Calculated elastic constant C11, mean nearest-neighbour distance, bulk modulus and shear modulus of crystals of four elements

For 8 crystals of four elements, the elastic constant C11, mean nearest-neighbour distance, bulk modulus and shear modulus were calculated with SevenNet-l3i5+D3(BJ). The program used was SevenNet 0.13.0. The table below shows the results.

| crystal | structure | C11 (GPa) | mean nearest-neighbour distance (Å) | bulk modulus (GPa) | shear modulus (GPa) |
|---|---|---|---|---|---|
| LaAl2BiO6 | P4/mmm | 314 | 2.05 | 212.12 | 114 |
| ScAl2InO6 | P-3m1 | 300 | 1.93 | 195.24 | 92 |
| Mg2TiGeO6 | R3 | 325 | 1.91 | 174.80 | 84 |
| NaTi2BiO6 | P4mm | 227 | 1.96 | 74.24 | 35 |
| Sr2SiCO6 | R32 | 118 | 1.65 | 59.23 | 22 |
| LaBiTe2O | P4/nmm | 91 | 2.73 | 52.39 | 18 |
| Cd3Hg3Se5S | P3m1 | 66 | 2.64 | 50.20 | 11 |
| MgHgTeSe | R3m | 62 | 2.66 | 41.60 | 12 |

When the crystals are compared by shear modulus, those with a higher shear modulus mostly also have a higher bulk modulus. Compare MgHgTeSe and Cd3Hg3Se5S. MgHgTeSe has the higher shear modulus, 12 GPa against 11 GPa. Its bulk modulus, however, is lower: 41.60 GPa against 50.20 GPa. The highest shear modulus in the table belongs to LaAl2BiO6 (114 GPa), and the lowest to Cd3Hg3Se5S (11 GPa). Some of these crystals exist only on paper. Calculations like these do not show which of them can be made.